### Calculated maximum gap near the Fermi level and maximum atomic spin moment of indium-doped crystals

This data set lists the maximum gap near the Fermi level and maximum atomic spin moment of 6 indium-doped crystals. All values were calculated with HSE06 in the unnamed plane-wave code. Geometry relaxation was done separately with PBEsol, and the resulting structures were used as they stood.

| crystal | crystal structure | defect | max. gap near the Fermi level (eV) | max. spin moment of an atom (μB) |
|---|---|---|---|---|
| SiC | zinc blende | In-doped, cell of 54 atoms | 1.661 | 0.096 |
| SiGeSn2O8 | P2 | In-doped, cell of 48 atoms | 3.310 | 0.157 |
| ZrHf3O8 | Pmm2 | In-doped, cell of 24 atoms | 5.052 | 0.221 |
| HfGeO4 | F-43m | In-doped, cell of 24 atoms | 4.779 | 0.284 |
| La2Ti2O7 | Cmc2_1 | In-doped, cell of 44 atoms | 2.568 | 0.533 |
| HfTi3O8 | C222 | In-doped, cell of 36 atoms | 2.323 | 0.659 |

The largest maximum gap near the Fermi level in the table belongs to In-doped ZrHf3O8 (5.052 eV), and the smallest to In-doped SiC (1.661 eV). Across these entries, maximum gap near the Fermi level does not follow maximum atomic spin moment in any obvious way. The 3 crystals that contain hafnium have a mean maximum gap near the Fermi level of 4.051 eV. For the remaining entries the mean is 2.513 eV.